## Point defects in crystals that contain aluminium: computed maximum shift of a host atom, density of states near the Fermi level and defect formation energy

Using VASP 6.6.1 with PBEsol, the maximum shift of a host atom, density of states near the Fermi level and defect formation energy were calculated for 11 point defects in crystals that contain aluminium, and the table below gives the values.

| crystal | crystal structure | defect | max. shift of a host atom (Å) | DOS within 0.4 eV of the Fermi level (states/eV per atom) | defect formation energy (eV) |
|---|---|---|---|---|---|
| TiTaAl6 | P4/mmm | N interstitial, cell of 33 atoms | 0.1 | 0.29 | −0.63 |
| LiAl2Ir | Heusler | Li vacancy, cell of 31 atoms | 0.1 | 0.39 | 0.70 |
| TiNbAl2Ru4 | P4/mmm | Al vacancy (site 1 of 2), cell of 31 atoms | 0.0 | 0.74 | 5.23 |
| Nb2AlCu | Pmmm | Nb-on-Cu antisite, cell of 32 atoms | 0.1 | 0.65 | 0.30 |
| AlIn2As2N | Imm2 | N vacancy, cell of 29 atoms | 0.8 | 0.19 | 0.40 |
| AlPt3 | P4/mbm | Pt vacancy (site 2 of 3), cell of 31 atoms | 0.1 | 0.56 | 1.98 |
| Ti3Al5 | Pmmm | Ti-on-Al antisite (site 2 of 4), cell of 32 atoms | 0.0 | 0.71 | 0.15 |
| LaAl3Pd2 | P6/mmm | Pd-on-Al antisite, cell of 36 atoms | 0.1 | 0.52 | 0.01 |
| SrAl4 | I4/mmm | N interstitial, cell of 26 atoms | 0.3 | 0.27 | −1.12 |
| AlIn3PN3 | P3m1 | N interstitial, cell of 33 atoms | 1.1 | 0.12 | 0.72 |
| AlGaAsN | R3m | As-on-N antisite, cell of 28 atoms | 0.5 | 0.14 | −0.02 |

Where the maximum shift of a host atom is larger, the density of states near the Fermi level is mostly lower. Against this trend, the N vacancy in AlIn2As2N has a larger maximum shift of a host atom than the As-on-N antisite in AlGaAsN (0.8 Å and 0.5 Å), but a density of states near the Fermi level that is higher, 0.19 states/eV per atom as opposed to 0.14 states/eV per atom. Of all the entries, the Al vacancy in TiNbAl2Ru4 reaches the highest density of states near the Fermi level and the N interstitial in AlIn3PN3 the lowest density of states near the Fermi level, at 0.74 states/eV per atom and 0.12 states/eV per atom respectively. All defects considered here are neutral. Their energies refer to atoms exchanged with the pure elements.